We consider 9 crystals of space group P2/m that contain nickel. Their volume per atom and density were calculated at the SevenNet-0 level with SevenNet and are listed in the table. The mean atomic mass in the table is not a result of the calculations but follows directly from the formula. Calculations of this kind do not show whether all of these crystals can be made, and some of them exist only on paper.

```json
[
  {"crystal": "Al6NiCu4Ru", "volume per atom (Å³)": 13.8, "density (g/cm³)": 5.77, "mean atomic mass (u)": 47.99},
  {"crystal": "Al2NiAg", "volume per atom (Å³)": 14.9, "density (g/cm³)": 6.16, "mean atomic mass (u)": 55.13},
  {"crystal": "Mn2CoNi", "volume per atom (Å³)": 10.7, "density (g/cm³)": 8.87, "mean atomic mass (u)": 56.88},
  {"crystal": "Co3Ni4Cu", "volume per atom (Å³)": 11.0, "density (g/cm³)": 8.95, "mean atomic mass (u)": 59.39},
  {"crystal": "NiCu5", "volume per atom (Å³)": 11.5, "density (g/cm³)": 9.02, "mean atomic mass (u)": 62.74},
  {"crystal": "Ni3Ag3Au2Sn4", "volume per atom (Å³)": 18.0, "density (g/cm³)": 10.52, "mean atomic mass (u)": 114.04},
  {"crystal": "FeNi2Pt", "volume per atom (Å³)": 12.4, "density (g/cm³)": 12.30, "mean atomic mass (u)": 92.08},
  {"crystal": "MnFeNiPt", "volume per atom (Å³)": 12.1, "density (g/cm³)": 12.52, "mean atomic mass (u)": 91.14},
  {"crystal": "Fe2NiPt3", "volume per atom (Å³)": 13.7, "density (g/cm³)": 15.21, "mean atomic mass (u)": 125.94}
]
```

The density ranges from 5.77 g/cm³ for Al6NiCu4Ru to 15.21 g/cm³ for Fe2NiPt3. A higher density is mostly accompanied by a higher mean atomic mass in this set, though not in every case. Compared with Ni3Ag3Au2Sn4, MnFeNiPt has a higher density (12.52 g/cm³ versus 10.52 g/cm³) but a mean atomic mass that is lower (91.14 u versus 114.04 u), contrary to the general tendency. The density of Ni3Ag3Au2Sn4 is below that of MnFeNiPt even though the atoms of Ni3Ag3Au2Sn4 are heavier on average. This is explained by the volume per atom of 18.0 Å³ for Ni3Ag3Au2Sn4, compared with 12.1 Å³ for MnFeNiPt, since the density is the mean atomic mass over the volume per atom. The 3 crystals that contain platinum have a mean density of 13.34 g/cm³, the others one of 8.21 g/cm³.